Listed are 12 point defects in crystals that contain arsenic with their change in volume per atom and distance to the site's neighbours, all calculated with PBE as implemented in GPAW.

<table>
<tr><th>crystal</th><th>crystal structure</th><th>defect</th><th>change in volume (%)</th><th>mean distance to neighbours (Å)</th></tr>
<tr><td>In4As3P</td><td>Pmm2</td><td>16.7% Te</td><td>4.9</td><td>2.93</td></tr>
<tr><td>GaInAs2</td><td>R3m</td><td>Pb-doped, cell of 28 atoms</td><td>2.9</td><td>2.82</td></tr>
<tr><td>In4AsP3</td><td>Amm2</td><td>Sn-doped, cell of 32 atoms</td><td>1.4</td><td>2.76</td></tr>
<tr><td>MgCuAs</td><td>P4/nmm</td><td>Be-doped, cell of 24 atoms</td><td>0.0</td><td>2.74</td></tr>
<tr><td>Ga4InAs5</td><td>R3m</td><td>Sb-doped, cell of 30 atoms</td><td>1.5</td><td>2.72</td></tr>
<tr><td>Al3InAs3P</td><td>R3m</td><td>Sb-doped, cell of 48 atoms</td><td>1.0</td><td>2.64</td></tr>
<tr><td>AlInAsP</td><td>P3m1</td><td>S-doped, cell of 36 atoms</td><td>0.8</td><td>2.59</td></tr>
<tr><td>Al2Ga3InAs6</td><td>P3m1</td><td>Ge-doped, cell of 48 atoms</td><td>0.8</td><td>2.55</td></tr>
<tr><td>AlInAs2</td><td>R3m</td><td>Ge-doped, −1.2% biaxial strain in the (0001) plane, cell of 28 atoms</td><td>0.2</td><td>2.54</td></tr>
<tr><td>Al2AsP</td><td>P-4m2</td><td>25% Ge</td><td>2.3</td><td>2.50</td></tr>
<tr><td>TaAs</td><td>WC type</td><td>25% C, +1.5% biaxial strain in the (0001) plane</td><td>-4.7</td><td>2.48</td></tr>
<tr><td>GaAs</td><td>wurtzite</td><td>12.5% C</td><td>-7.3</td><td>2.08</td></tr>
</table>

In general, the change in volume per atom is larger where the distance to the site's neighbours is larger. Be-doped MgCuAs and Al2AsP with 25% Ge go against this tendency: Be-doped MgCuAs has the larger distance to the site's neighbours (2.74 Å against 2.50 Å), yet its change in volume per atom is smaller (0.0 % against 2.3 %). Al2AsP with 25% Ge and TaAs with 25% C nearly match in distance to the site's neighbours, at 2.50 Å and 2.48 Å, while their changes in volume per atom of 2.3 % and -4.7 % are well apart.